The table lists the electron affinity and band gap of 11 films with (11-20) faces that contain carbon, calculated with HSE06@PBE in GPAW 26.7.0. The structures used here had been relaxed previously with a separate method, PBEsol.

| crystal | crystal structure | film | electron affinity (eV) | band gap (eV) |
|---|---|---|---|---|
| AlInTeC(11-20) | R3m | 3.9 Å | 3.36 | 2.15 |
| ZrSiC2(11-20) | P6_3mc | 8.4 Å | 2.79 | 0.83 |
| SiC(11-20) | wurtzite | 9.2 Å, H-capped | 1.89 | 3.82 |
| GeSiC2(11-20) | R3m | 9.5 Å, H-capped | 2.30 | 3.06 |
| Si2PbC3(11-20) | P3m1 | 9.9 Å | 3.64 | 0.88 |
| B2CS(11-20) | R3m | 8.7 Å | 3.71 | 1.45 |
| HfSiC2(11-20) | P3m1 | 8.3 Å | 2.65 | 1.77 |
| Zn5Si5C5S3O2(11-20) | – | 8 Å, O at the surface | 3.68 | 1.40 |
| Zn5Si5Te2C5S3(11-20) | – | 8 Å, Te at the surface | 3.54 | 1.46 |
| RbSrCO3F(11-20) | – | 8 Å, O at the surface | 1.47 | 5.23 |
| SnC(11-20) | wurtzite | 7.1 Å, H-capped | 1.75 | 3.50 |

A larger electron affinity tends to accompany a smaller band gap, though not in every case. Although B2CS(11-20) has a larger electron affinity than ZrSiC2(11-20) (3.71 eV and 2.79 eV), its band gap of 1.45 eV is larger than the 0.83 eV of ZrSiC2(11-20). Of the crystals listed, B2CS(11-20) has the largest electron affinity (3.71 eV) and RbSrCO3F(11-20) the smallest (1.47 eV). Among the crystals, the 3 that contain sulfur average 3.64 eV in electron affinity, against 2.48 eV for the remainder.